The table lists mean nearest-neighbour distance and surface energy for 7 films with (0001) faces. We compute all values with CHGNet 0.3.0 in the chgnet package.

```
crystal,crystal structure,film,mean nearest-neighbour distance (Å),surface energy (J/m²)
Fe3Mo(0001),P6_3/mmc,6.1 Å,2.498,1.5
Al(0001),P6_3/mmc,11.6 Å,2.838,0.4
VSi2(0001),P6_422,6.3 Å,2.498,0.8
Co3Ir(0001),P6_3/mmc,4.1 Å,2.454,1.5
Cs(0001),hcp,4.4 Å,5.522,0.0
In2O3(0001),R-3c,12.3 Å,2.109,0.8
Sb(0001),R-3m,11.0 Å,2.902,0.2
```

The table shows the surface energy mostly running against the mean nearest-neighbour distance: larger mean nearest-neighbour distance, lower surface energy. Not every pair follows the pattern. For Fe3Mo(0001) and In2O3(0001), the mean nearest-neighbour distances are 2.498 Å and 2.109 Å, so Fe3Mo(0001) has the larger mean nearest-neighbour distance, yet the surface energies are 1.5 J/m² and 0.8 J/m², and the surface energy of Fe3Mo(0001) is the higher one. VSi2(0001) and Co3Ir(0001) have nearly the same mean nearest-neighbour distance (2.498 Å and 2.454 Å), but their surface energy differs clearly: 0.8 J/m² against 1.5 J/m².